## Computed densities of states near the Fermi level of crystals that contain zinc

The table lists the densities of states near the Fermi level of 19 crystals that contain zinc, which we calculate with PBE+D3(BJ) in GPAW. The formula alone fixes the mean atomic mass, so the calculations do not affect it.

\begin{tabular}{lrr}
\hline
crystal & DOS within 0.2 eV of the Fermi level (states/eV per atom) & mean atomic mass (u) \\
\hline
Zn2Ga2Te5 (P-3m1) & 0.40 & 101 \\
ZnAg (R-3m) & 0.29 & 87 \\
KZn2Al2 (I4/mmm) & 0.48 & 45 \\
Zn2Sn2Te3Se3 (Cm) & 0.36 & 99 \\
ZnAg (P4/mmm) & 0.24 & 87 \\
Zn2AgAu (Heusler) & 0.24 & 109 \\
ZnSnTe2 (P-6m2) & 0.22 & 110 \\
ZnAg2SiO4 (P-3m1) & 0.48 & 47 \\
Zn2HgAsP (P4mm) & 0.33 & 87 \\
ZnSe2 (CdI2 type) & 0.66 & 74 \\
ZnSiCS (R3m) & 0.22 & 34 \\
ZnAg2SiS4 (P-3m1) & 0.40 & 55 \\
Zn2Si2Te3Se3 (Cm) & 0.30 & 81 \\
Zn3CdO4 (P4mm) & 0.07 & 47 \\
LiZnGe (P6\_3mc) & 0.30 & 48 \\
ZnAg2SiSe4 (P-3m1) & 0.42 & 78 \\
ZnCu3O4 (P4mm) & 0.38 & 40 \\
Zn2SbBr (P3m1) & 0.16 & 83 \\
ZnCuSn2O4 (I4mm) & 0.22 & 54 \\
\hline
\end{tabular}

The table places ZnSe2 at the top in density of states near the Fermi level, with 0.66 states/eV per atom, and Zn3CdO4 at the bottom, with 0.07 states/eV per atom. We find no clear link between the mean atomic mass and the density of states near the Fermi level in this set. The series ZnAg2SiO4 0.48 states/eV per atom, ZnAg2SiS4 0.40 states/eV per atom, ZnAg2SiSe4 0.42 states/eV per atom shows no steady trend in the density of states near the Fermi level down the group.